Volume per atom and density for a set of crystals with the zinc-blende structure

The values in the table come from PBE calculations in the unnamed plane-wave code and give the volume per atom and density of 9 crystals with the zinc-blende structure. PBE usually gives volumes slightly larger than measured, and so densities slightly too low.

| crystal | volume per atom (Å³) | density (g/cm³) |
|---|---|---|
| CdCl | 35.4 | 3.5 |
| BaTe | 60.1 | 3.7 |
| MnAs | 22.8 | 4.7 |
| ScBi | 38.3 | 5.5 |
| NbSb | 31.2 | 5.7 |
| BiP | 34.4 | 5.8 |
| CoSn | 23.5 | 6.3 |
| GdN | 19.0 | 7.5 |
| BBi | 21.1 | 8.7 |

The density ranges from 3.5 g/cm³ for CdCl to 8.7 g/cm³ for BBi. On the whole, the volume per atom falls as the density rises, with some exceptions. An exception is BiP: its density of 5.8 g/cm³ is higher than that of MnAs (4.7 g/cm³), while its volume per atom of 34.4 Å³ is larger than that of MnAs (22.8 Å³). Although the atoms of BiP take up more room than those of MnAs, BiP has the higher density. The mean atomic mass explains this: 120 u for BiP against 65 u for MnAs.